## Calculated band gap and net spin moment per atom for crystals of three elements

We calculate the band gap and net spin moment per atom of 13 crystals of three elements with HSE06, using VASP, and collect the results below. We relax all structures with PBE before these calculations.

\begin{tabular}{lrr}
\hline
crystal & band gap (eV) & net moment per atom (μB) \\
\hline
LiMnF3 (P6\_322) & 5.02 & 1.0 \\
Li3CuF6 (R-3) & 3.62 & 0.2 \\
TbVO4 (I4\_1/amd) & 3.49 & 1.0 \\
ZrFeO3 (R3c) & 3.26 & 0.0 \\
MgMnS2 (C2/m) & 3.04 & 0.0 \\
MnAs2O6 (P-31m) & 2.70 & 0.6 \\
LaFeO3 (P3m1) & 2.45 & 1.0 \\
MnZnTe2 (Cm) & 2.17 & 0.0 \\
Mn2TeO (P-6m2) & 0.00 & 0.0 \\
PrSbTe (P4/nmm) & 0.00 & 0.7 \\
MnSnSe3 (R3) & 0.00 & 0.8 \\
CaRuO3 (cubic perovskite) & 0.00 & 0.4 \\
MnPtSb (half-Heusler) & 0.00 & 1.4 \\
\hline
\end{tabular}

The table shows no clear relation between the band gap and the net spin moment per atom.